# Crystals that contain cadmium: mean nearest-neighbour distance and elastic constant C11

The following table collects mean nearest-neighbour distance and elastic constant C11 for 18 crystals that contain cadmium. These are calculated values, obtained with SevenNet-l3i5 using SevenNet 0.13.0. Unlike the other columns, the mean atomic mass does not come from the calculations but from the formula of each crystal. These results do not establish that each crystal can be made. A few of them exist only as entries on paper.

| crystal | mean nearest-neighbour distance (Å) | C11 (GPa) | mean atomic mass (u) |
|---|---|---|---|
| CdSnSb2 (R3m) | 2.84 | 43.7 | 118.7 |
| Cd2HgSe2S (I-4m2) | 2.64 | 69.9 | 102.6 |
| VCd2Ge (P4/mmm) | 2.87 | 87.9 | 87.1 |
| ZrCdCu2Se4 (I-42m) | 2.51 | 59.4 | 80.8 |
| TiCdCu2Se4 (I-42m) | 2.47 | 68.2 | 75.4 |
| CdS (zinc blende) | 2.57 | 65.2 | 72.2 |
| Ca2ZnCdSe4 (P4/mmm) | 2.90 | 95.3 | 71.7 |
| MnCd4S5 (P3m1) | 2.52 | 74.0 | 66.5 |
| CdNi2Si (P6_3/mmc) | 2.42 | 203.3 | 64.5 |
| CdO (rock salt) | 2.39 | 178.4 | 64.2 |
| MgZnCd2S4 (P3m1) | 2.46 | 78.7 | 55.3 |
| CdCuO2 (P4/mmm) | 2.07 | 264.7 | 52.0 |
| Mn2CdS4 (spinel) | 2.47 | 59.4 | 50.1 |
| Ca2ZnCdS4 (P4/mmm) | 2.77 | 114.4 | 48.3 |
| ZnCdCu2O4 (P4/mmm) | 2.19 | 198.9 | 46.1 |
| Ca2ZnCdO4 (P4/mmm) | 2.34 | 201.4 | 40.2 |
| TiCd2SiO6 (P4/mmm) | 1.98 | 350.1 | 39.7 |
| Sc4ZnCdO8 (F-43m) | 2.10 | 193.7 | 34.7 |

The mean atomic mass and the elastic constant C11 tend to move in opposite directions: where the mean atomic mass is higher, the elastic constant C11 is mostly lower. VCd2Ge and Mn2CdS4 are one example that goes against this tendency. VCd2Ge has the higher mean atomic mass (87.1 u against 50.1 u), but its elastic constant C11 is higher: 87.9 GPa against 59.4 GPa. Ca2ZnCdO4 and TiCd2SiO6 have nearly the same mean atomic mass (40.2 u and 39.7 u), but clearly different elastic constants C11: 201.4 GPa and 350.1 GPa. A clear trend appears in Ca2ZnCdO4 201.4 GPa, Ca2ZnCdS4 114.4 GPa, Ca2ZnCdSe4 95.3 GPa, where only one element changes down a group: the elastic constant C11 decreases from each crystal to the next.